**Computed values of band gap and formation energy in crystals of space group C2/c**

The workflow computed band gap and formation energy for 9 crystals of space group C2/c. It used HSE06 as the method and VASP as the program. The results are collected in the following table. Unlike the other values, the mean atomic mass requires no calculation. The formula determines it.

```
crystal    mean atomic mass (u)  band gap (eV)  formation energy (eV/atom)
BaTiS4                    52.24            2.3                       -1.46
LaNbS4                    60.01            1.2                       -1.51
SrCa2Te3                  91.76            2.4                       -1.87
CaSn2O5                   44.69            3.3                       -2.00
CaO2                      24.03            5.5                       -2.03
CaGe2O5                   33.17            4.6                       -2.20
LiInSi2O6                 27.39            5.7                       -2.57
Ta2O5                     63.13            4.7                       -2.96
LaNbO4                    49.30            5.5                       -3.34
```

In this table, a higher formation energy tends to go with a smaller band gap. The tendency has exceptions. CaO2 and Ta2O5 are an example of an exception. Although the formation energy of CaO2 is higher, at -2.03 eV/atom against -2.96 eV/atom, its band gap is larger, at 5.5 eV against 4.7 eV. Consider the 6 crystals that contain oxygen. Their band gap averages 4.9 eV. The remaining crystals average 2.0 eV.